**Crystals that contain titanium: calculated density, formation energy and volume per atom**

The table lists the density, formation energy and volume per atom of 12 crystals that contain titanium, which we calculate with PET-MAD-S 1.6 in UPET 0.3.1.

```
crystal,structure,density (g/cm³),formation energy (eV/atom),volume per atom (Å³)
K2TiF6,P-3m1,3.1,-3.57,14.355
Zr5TiN6,C2/m,6.9,-1.95,11.776
HfTi2Pb3S9,Cmmm,5.7,-1.08,23.063
HfTi3C4,P4/mmm,7.1,-1.03,10.846
Ti3MoC4,I4/mmm,5.9,-0.84,10.176
TiMo3CN3,P3m1,8.0,-0.74,10.068
HfTi3Si4,Pmmm,5.9,-0.50,15.213
TiNbAl6,P4/mmm,4.0,-0.45,15.698
HfTiSiGe,Pmma,8.2,-0.45,16.619
TiRuC,P-62m,8.1,-0.40,11.032
Ti2Ta2Si3Ge,Pmm2,8.3,-0.36,15.345
TiTaGe2,P4mm,9.4,-0.32,16.602
```

Sorting the rows by density shows that the formation energy mostly grows along with it, so a higher density tends to mean a higher formation energy. HfTi3C4 and TiNbAl6 go against this tendency. The density of HfTi3C4 is higher (7.1 g/cm³ against 4.0 g/cm³), yet its formation energy is lower (-1.03 eV/atom against -0.45 eV/atom). The formation energy ranges from -3.57 eV/atom for K2TiF6 to -0.32 eV/atom for TiTaGe2.